# Band gap and ionisation energy of films with (111) faces

Listed below are the band gap and ionisation energy of 15 films with (111) faces. The values were calculated with GPAW at the HSE06@PBE level. Prior to these calculations, all structures were relaxed with r2SCAN.

```
crystal        crystal structure             film  band gap (eV)  ionisation energy (eV)
C(111)                   diamond  4.1 Å, H-capped           3.84                   4.682
Cs2ZrI6(111)               Fm-3m           13.3 Å           3.15                   6.224
CaCl2(111)              fluorite           15.3 Å           6.47                   8.290
K2PtBr6(111)               Fm-3m           17.3 Å           2.23                   7.028
Rb2PtI6(111)               Fm-3m            6.4 Å           1.71                   6.125
CdF2(111)               fluorite           12.5 Å           5.21                   9.904
CaF2(111)               fluorite            9.4 Å           8.74                   9.841
Cs2PtI6(111)               Fm-3m           19.5 Å           1.43                   6.000
Rb2TeCl6(111)              Fm-3m           18.3 Å           3.39                   6.619
K2Te(111)           antifluorite           14.3 Å           2.75                   4.043
Cs2SnBr6(111)              Fm-3m           18.7 Å           2.61                   7.070
Cs2SnCl6(111)              Fm-3m           18.6 Å           4.15                   7.804
SrF2(111)               fluorite            6.6 Å           8.33                   9.465
Rb2S(111)           antifluorite           13.6 Å           2.65                   3.637
Cs2SeBr6(111)              Fm-3m           18.5 Å           2.78                   6.768
```

The upper end of the ionisation energy range is occupied by CdF2(111) (9.904 eV) and the lower end by Rb2S(111) (3.637 eV). Crystals with a higher ionisation energy tend to show a larger band gap as well. An exception is provided by K2PtBr6(111) and C(111): K2PtBr6(111) has the higher ionisation energy (7.028 eV against 4.682 eV), yet its band gap is smaller (2.23 eV against 3.84 eV).